The table lists the Poisson's ratio and Debye temperature of 9 crystals that contain sulfur, calculated with SevenNet-0 in SevenNet. The mean atomic mass does not come from the calculations. It follows from the formula.

```
crystal     structure  Poisson's ratio  mean atomic mass (u)  elastic Debye temperature (K)
Ca3ZnS4         Pm-3m           0.2874                    39                         388.35
KVS2              R3m           0.3086                    39                         326.41
Co4Se7S            R3           0.3298                    68                         325.72
Be3HgSe2S2       P3m1           0.2974                    56                         297.16
CaHgSO         P6_3mc           0.3192                    72                         266.93
SrS2           I4/mcm           0.3411                    51                         238.79
Zn2Cd2SeS3        R3m           0.3503                    66                         236.83
Zn3TeSeS         P3m1           0.3507                    72                         224.52
PdSeS           P2_13           0.4569                    72                         134.56
```

A higher Poisson's ratio tends to go with a lower Debye temperature. Compare KVS2 with Be3HgSe2S2: KVS2 has the higher Poisson's ratio (0.3086 versus 0.2974) but the higher Debye temperature (326.41 K versus 297.16 K). The Debye temperature peaks at 388.35 K for Ca3ZnS4 and bottoms out at 134.56 K for PdSeS. The calculations do not establish that all of these crystals can be made. Some of them are purely theoretical.